### Comparing elastic constant C33 and volume per atom across crystals that contain tin

All values in the table are calculated results: the elastic constant C33 and volume per atom of 11 crystals that contain tin, obtained with PET-OMat-S in UPET 0.3.1.

| crystal | structure | C33 (GPa) | volume per atom (Å³) |
|---|---|---|---|
| Si4GeSn3C8 | R3m | 383 | 12.855 |
| VSi2SnC2 | P3m1 | 373 | 13.906 |
| NbSi2SnC2 | P3m1 | 332 | 15.142 |
| CoNi4AgSn2 | R3m | 212 | 14.015 |
| CoPdSn2 | P-3m1 | 184 | 18.878 |
| SiSn | wurtzite | 125 | 28.000 |
| NiAgAu4Sn6 | P3m1 | 124 | 22.679 |
| Ag5AuSn6 | P-3m1 | 93 | 24.193 |
| AuSnTeSe | R3m | 71 | 25.663 |
| In7Pd2Sn3 | P3m1 | 53 | 26.293 |
| CdSnTeSe | P3m1 | 32 | 35.485 |

- Most of the time, the crystals whose volume per atom is larger are the ones whose elastic constant C33 is lower.
- One case that goes against this is SiSn compared with Ag5AuSn6. With a volume per atom of 28.000 Å³ against 24.193 Å³, SiSn has the larger volume per atom, but its elastic constant C33 of 125 GPa is higher than the 93 GPa of Ag5AuSn6.
- The volume per atom is almost the same for VSi2SnC2 (13.906 Å³) and CoNi4AgSn2 (14.015 Å³), while the elastic constant C33 differs clearly: 373 GPa against 212 GPa.
- Of all the crystals in the table, Si4GeSn3C8 has the highest elastic constant C33 (383 GPa) and CdSnTeSe the lowest (32 GPa).